# Films with (010) faces: surface energy and minimum direct gap

Each row is one of 16 films with (010) faces, with its calculated surface energy and minimum direct gap. The method was r2SCAN, and the program was VASP 6.6.1.

```
crystal           crystal structure    film  surface energy (J/m²)  minimum direct gap (eV)
Sc2Ge2Te4Se(010)                 Cm   5.8 Å                  0.159                    1.768
CsBaI3(010)                    Pnma  10.5 Å                  0.198                    4.182
CdBiS2Br(010)                  C2/m   4.0 Å                  0.234                    2.718
MgCd4Te4S(010)                   Cm   9.1 Å                  0.296                    2.088
Lu2Se3(010)                    Immm   5.5 Å                  0.405                    2.401
Cd5Se2S3(010)                    Cm   6.3 Å                  0.442                    2.026
NaNO2(010)                     Imm2  10.8 Å                  0.446                    2.372
AlGa3As2P2(010)                  Cm   3.9 Å                  0.664                    2.326
AlIn2AsP2(010)                   Cm   6.2 Å                  0.796                    1.199
Ca2Ge(010)                     Pnma   7.2 Å                  0.856                    0.256
PbO2(010)                      Pbcn  11.9 Å                  1.050                    0.552
RuAs4(010)                   P2_1/c  10.2 Å                  1.287                    0.332
AlGa4InN6(010)                   Cm   9.8 Å                  1.854                    2.099
Al2GaInN4(010)                   Cm   6.5 Å                  1.891                    1.945
Li2TiO3(010)                   C2/c   8.6 Å                  2.269                    2.582
ZrO2(010)                    P2_1/c   5.2 Å                  2.548                    2.652
```

CsBaI3(010) has the largest minimum direct gap in the table, 4.182 eV. Ca2Ge(010) has the smallest minimum direct gap, 0.256 eV. Here the minimum direct gap of a crystal does not help to predict its surface energy. In minimum direct gap, MgCd4Te4S(010) and AlGa4InN6(010) are close, at 2.088 eV and 2.099 eV. In surface energy they are far apart, at 0.296 J/m² and 1.854 J/m².